### Calculated distance to the site's neighbours, gap between filled and empty levels, change in volume per atom and maximum atomic spin moment of point defects in crystals that contain carbon

For 7 point defects in crystals that contain carbon, the distance to the site's neighbours, gap between filled and empty levels, change in volume per atom and maximum atomic spin moment were calculated with r2SCAN, using VASP. The results are collected in the following table.

| crystal | crystal structure | defect | mean distance to neighbours (Å) | gap between filled and empty levels (eV) | change in volume (%) | max. spin moment of an atom (μB) |
|---|---|---|---|---|---|---|
| CaCN2 | R-3m | B-doped, cell of 32 atoms | 1.33 | 0.000 | 0.36 | 0.265 |
| CO2 | P4_12_12 | 25% Sb | 2.02 | 0.458 | 31.35 | 0.238 |
| SiC | zinc blende | Mg-doped, cell of 54 atoms | 2.10 | 0.000 | 1.29 | 0.195 |
| Na2MgC2O6 | R-3 | Hg-doped, cell of 44 atoms | 2.67 | 0.616 | 3.20 | 0.421 |
| TiSiC2 | P3m1 | 6.25% B | 2.03 | 0.539 | 1.26 | 0.323 |
| HfSiC2 | P3m1 | As-doped, cell of 32 atoms | 2.22 | 0.069 | 3.99 | 0.147 |
| Cs2PtC2 | P-3m1 | Au-doped, cell of 30 atoms | 1.99 | 0.000 | 0.98 | 0.036 |

In most cases, a crystal with a larger gap between filled and empty levels than another also had a larger maximum atomic spin moment. An exception was found in As-doped HfSiC2 and B-doped CaCN2. Although the gap between filled and empty levels was larger for As-doped HfSiC2 (0.069 eV) than for B-doped CaCN2 (0.000 eV), the maximum atomic spin moment of As-doped HfSiC2 was smaller: 0.147 μB against 0.265 μB.